For 6 films that contain beryllium, the minimum direct gap and surface energy below were calculated with LDA in VASP 6.6.1.

\begin{tabular}{lrrrr}
\hline
crystal & crystal structure & film & minimum direct gap (eV) & surface energy (J/m²) \\
\hline
CaBe2As2(11-20) & P-3m1 & 5.7 Å & 1.1 & 0.928 \\
BeSnAs2(11-20) & R3m & 7.9 Å & 0.5 & 0.795 \\
Be2Cd2HgTe5(11-20) & R3m & 4.3 Å & 2.1 & 0.255 \\
LiBeAs(001) & P4/nmm & 6.1 Å & 1.4 & 0.414 \\
BeSe(110) & zinc blende & 9.0 Å & 2.8 & 0.740 \\
BeGeAs2(11-20) & R3m & 3.8 Å & 1.3 & 0.774 \\
\hline
\end{tabular}

The surface energy ranges from 0.255 J/m² for Be2Cd2HgTe5(11-20) to 0.928 J/m² for CaBe2As2(11-20). Crystals with a higher surface energy mostly have a smaller minimum direct gap. Compare CaBe2As2(11-20) and BeSnAs2(11-20): CaBe2As2(11-20) has the higher surface energy (0.928 J/m², 0.795 J/m²), but the larger minimum direct gap (1.1 eV, 0.5 eV).